Density of states near the Fermi level and formation energy in a set of crystals that contain tantalum

This table covers density of states near the Fermi level and formation energy for 14 crystals that contain tantalum. The numbers come from calculations. They were run in VASP 6.6.1 with LDA. The atomic mass values are not results of the calculations. They follow from the composition in the formula.

```
crystal     structure  mean atomic mass (u)  DOS within 0.2 eV of the Fermi level (states/eV per atom)  formation energy (eV/atom)
TaMoB4           Pmmm                    53                                                      0.379                       −0.53
Ti2TaAl3       P4/mmm                    60                                                      0.695                       −0.36
Ti2TaMoSi4       Pmm2                    61                                                      0.433                       −0.45
TaNb3C2N2          Cm                    64                                                      0.426                       −0.91
Ti2TaCu3         P3m1                    78                                                      1.015                        0.16
ZrTaSiN           R3m                    79                                                      0.405                       −1.02
Ta2NbC3         P-3m1                    82                                                      0.315                       −0.66
TaNbWC3          I4mm                    82                                                      0.377                       −0.37
TiTa3C3           R3m                    90                                                      0.492                       −0.69
TaPb2BiO6      P4/mmm                    90                                                      0.216                       −1.80
TaWSe2S2        P-6m2                    98                                                      0.465                       −0.87
Ta2Co5Ir         Amm2                   106                                                      0.874                       −0.38
TaCuRu2       Heusler                   112                                                      1.181                       −0.07
TaMo4            Fmmm                   113                                                      0.519                       −0.06
```

There is a trend here. Where the formation energy is higher, the density of states near the Fermi level is mostly higher as well. Not every pair fits. TaNbWC3 has the higher formation energy, −0.37 eV/atom compared with −0.69 eV/atom for TiTa3C3. Its density of states near the Fermi level, 0.377 states/eV per atom, is lower than the 0.492 states/eV per atom of TiTa3C3. TaMoB4 and TaWSe2S2 likewise go against the tendency. The formation energy of TaMoB4 is −0.53 eV/atom, and that of TaWSe2S2 is −0.87 eV/atom. The higher formation energy belongs to TaMoB4. Even so, TaMoB4 has the lower density of states near the Fermi level. Its value is 0.379 states/eV per atom, compared with 0.465 states/eV per atom for TaWSe2S2. Among these crystals, Ti2TaCu3 has the highest formation energy. TaPb2BiO6 has the lowest one.